# Films that contain fluorine: surface energy, ionisation energy and mean nearest-neighbour distance

Listed are 12 films that contain fluorine together with their surface energy, ionisation energy and mean nearest-neighbour distance. The values were calculated in SIESTA 5.4.2 with PBEsol.

```
crystal	crystal structure	film	surface energy (J/m²)	ionisation energy (eV)	mean nearest-neighbour distance (Å)
SrF2(311)	fluorite	10.6 Å	1.01	6.6	2.37
MgF2(100)	rutile	11.6 Å	0.89	9.1	1.98
MgZnF4(100)	P-42_1m	7.1 Å	0.80	8.6	1.97
CaF2(010)	Pmc2_1	8.3 Å	0.75	7.7	2.22
CdF2(110)	fluorite	5.8 Å	0.74	7.0	2.29
BaSrF4(11-20)	R-3m	6.5 Å	0.65	5.7	2.48
PbF2(001)	P4_12_12	10.0 Å	0.38	6.3	2.37
KF(001)	rock salt	16.3 Å	0.26	5.8	2.63
CsNaF2(11-20)	R-3m	3.8 Å	0.19	5.5	2.32
BaSrI2F2(11-20)	R-3m	8.5 Å	0.14	5.3	2.83
CsAsF6(11-20)	R-3	3.7 Å	0.12	8.9	1.95
Na2ClF(110)	P4/mmm	8.0 Å	0.10	6.6	2.45
```

Among the crystals listed, MgF2(100) has the highest ionisation energy, at 9.1 eV, and BaSrI2F2(11-20) the lowest, at 5.3 eV. In general, a larger mean nearest-neighbour distance goes together with a lower ionisation energy in this set, although the relation is not strict. The tendency does not hold for Na2ClF(110) and CsNaF2(11-20). With a mean nearest-neighbour distance of 2.45 Å, Na2ClF(110) exceeds CsNaF2(11-20) (2.32 Å) in this respect, but its ionisation energy of 6.6 eV is higher than that of CsNaF2(11-20), which is 5.5 eV. Averaged over the 3 crystals that contain strontium, the ionisation energy is 5.9 eV. For the others it is 7.3 eV.